## Calculated mean nearest-neighbour distance and formation energy of crystals that contain palladium

Here the mean nearest-neighbour distance and formation energy of 8 crystals that contain palladium are shown. Each value was calculated in CP2K, with optB88-vdW as the method.

```
crystal    structure  mean nearest-neighbour distance (Å)  formation energy (eV/atom)
PdS2            Pbca                               2.2084                      −0.399
PdPtSi2       Pmc2_1                               2.4503                      −0.481
PdSi            Pnma                               2.4584                      −0.398
PdPtTeS          R3m                               2.5231                      −0.239
PdGe            Pnma                               2.5339                      −0.375
AgPdSi2         Cmcm                               2.5494                       0.055
PdGe       NiAs type                               2.6111                      −0.304
LaGaPd2Sb     P4/nmm                               2.7712                      −0.836
```

The mean nearest-neighbour distance ranges from 2.2084 Å for PdS2 to 2.7712 Å for LaGaPd2Sb. The formation energy does not follow the mean nearest-neighbour distance in any clear way for the crystals listed here.